**Table of electron affinity and ionisation energy, films with (11-20) faces that contain tellurium**

The table holds calculated electron affinity and ionisation energy of 9 films with (11-20) faces that contain tellurium. Method: WC. Program: SIESTA. These calculations start from structures relaxed with another method, PBEsol.

```
crystal,crystal structure,film,electron affinity (eV),ionisation energy (eV)
Al2TeC(11-20),R3m,5.4 Å,4.16,4.230
ZnCd2Te2Se(11-20),P3m1,6.6 Å,3.59,5.303
CdHgTeS(11-20),P3m1,4.4 Å,3.20,5.490
CdSnTe2(11-20),R-3m,8.7 Å,4.29,4.376
GeSn2Te2Se(11-20),P3m1,8.5 Å,4.01,4.608
SnPb4TeSe4(11-20),R3m,8.7 Å,3.74,4.571
MgCdTe2(11-20),P3m1,4.6 Å,2.83,5.751
In2TeC(11-20),R3m,5.9 Å,4.20,4.534
MgCd4Te2Se3(11-20),R3m,8.8 Å,3.96,5.646
```

A larger electron affinity mostly goes with a lower ionisation energy. MgCd4Te2Se3(11-20) and ZnCd2Te2Se(11-20) break the trend. The electron affinity is larger for MgCd4Te2Se3(11-20) (3.96 eV) than for ZnCd2Te2Se(11-20) (3.59 eV). The ionisation energy is higher for MgCd4Te2Se3(11-20) (5.646 eV) than for ZnCd2Te2Se(11-20) (5.303 eV). CdSnTe2(11-20) has the largest electron affinity in the table, 4.29 eV. The smallest electron affinity belongs to MgCdTe2(11-20), with 2.83 eV. Compare GeSn2Te2Se(11-20) and MgCd4Te2Se3(11-20). The electron affinity is 4.01 eV and 3.96 eV, nearly equal. The ionisation energy is 4.608 eV and 5.646 eV, clearly different. For the 5 crystals that contain cadmium, the electron affinity averages 3.57 eV. For the remaining crystals it averages 4.03 eV.